### Lattice parameter a and formation energy calculated for crystals of space group R32 that contain nitrogen

Calculations with rVV10 in the unnamed code give the lattice parameter a and formation energy of the 6 crystals of space group R32 that contain nitrogen listed in the table below. One column stands apart: the mean atomic mass is fixed by the formula and is not a result of the calculations.

```
crystal  mean atomic mass (u)  a (Å)  formation energy (eV/atom)
ScB2N3                  18.10   4.61                       -0.92
Ta3CN2                  97.15   5.20                       -0.87
AlB2N3                  15.10   4.72                       -0.87
B6PN5                   13.82   4.58                       -0.85
B6AsN5                  17.48   4.63                       -0.69
B6SbN5                  21.39   4.75                       -0.33
```

Of all the crystals in the table, Ta3CN2 has the largest lattice parameter a, 5.20 Å, and B6PN5 the smallest, 4.58 Å. Crystals with a higher mean atomic mass tend to have a larger lattice parameter a as well, though the rule is not without exceptions. One departure from the rule is found in ScB2N3, whose mean atomic mass of 18.10 u is higher than the 15.10 u of AlB2N3, while its lattice parameter a of 4.61 Å is smaller than the 4.72 Å of AlB2N3. Consider the series B6PN5 4.58 Å, B6AsN5 4.63 Å, B6SbN5 4.75 Å. One element is replaced by the next one down its group, and each time the lattice parameter a increases.